Using BEEF-vdW in VASP, I worked out the density and band gap for 8 crystals that contain gallium, and these calculated values make up the table below. The mean atomic mass was not calculated but simply worked out from each formula.

| crystal | structure | density (g/cm³) | mean atomic mass (u) | band gap (eV) |
|---|---|---|---|---|
| Ga4CN2O | I-42m | 5.6 | 41.86 | 1.4 |
| GaP | wurtzite | 4.0 | 50.35 | 1.4 |
| AlGaIn2P4 | P-4m2 | 4.0 | 56.28 | 1.2 |
| Ga4SbP3 | P6_3mc | 4.4 | 61.70 | 0.5 |
| AlGaIn2Te4 | I-42m | 5.3 | 104.59 | 0.2 |
| Ga2SbP | Pmc2_1 | 4.8 | 73.05 | 0.0 |
| Ga4FeIr3 | Im-3m | 13.6 | 113.92 | 0.0 |
| GaAuS2 | I-42d | 6.2 | 82.70 | 0.0 |

Crystals whose band gap is larger mostly turn out to have a lower mean atomic mass. AlGaIn2Te4 and Ga2SbP are a case where the tendency fails, since AlGaIn2Te4 has the larger band gap (0.2 eV compared with 0.0 eV) but a mean atomic mass that is higher (104.59 u compared with 73.05 u).